**Results for films with (010) faces: band gap, electron affinity and ionisation energy**

The band gap, electron affinity and ionisation energy of 10 films with (010) faces were computed at the LDA level with SIESTA. The table below collects the results. These calculations started from structures that had already been relaxed with PBE.

```
crystal          crystal structure             film  band gap (eV)  electron affinity (eV)  ionisation energy (eV)
YTaO4(010)                    P2/c           11.1 Å          4.029                   3.709                     7.7
Ga2Se3(010)                     Cc            6.0 Å          1.370                   4.342                     5.7
Li2AlGaO4(010)                C2/m            4.3 Å          1.872                   3.771                     5.6
MgSiN2(010)                 Pna2_1            9.7 Å          2.941                   2.668                     5.6
ZrTiPb2O6(010)                Amm2           12.0 Å          2.385                   3.071                     5.5
K2Au2GeSe4(010)               Fddd           10.5 Å          1.381                   3.869                     5.3
AlGaInAs3(010)                Imm2            8.3 Å          1.079                   4.090                     5.2
K2TaAgS4(010)                 Fddd            6.8 Å          2.326                   2.742                     5.1
Si7Ge(010)                    Cmm2  9.5 Å, H-capped          0.671                   4.046                     4.7
Ca4AsPI2(010)                 C2/m            8.7 Å          1.473                   2.227                     3.7
```

Crystals with a larger electron affinity mostly had a smaller band gap. YTaO4(010) and Ca4AsPI2(010) did not follow this tendency. YTaO4(010) had the larger electron affinity of the two (3.709 eV against 2.227 eV), but its band gap of 4.029 eV was larger than the 1.473 eV of Ca4AsPI2(010).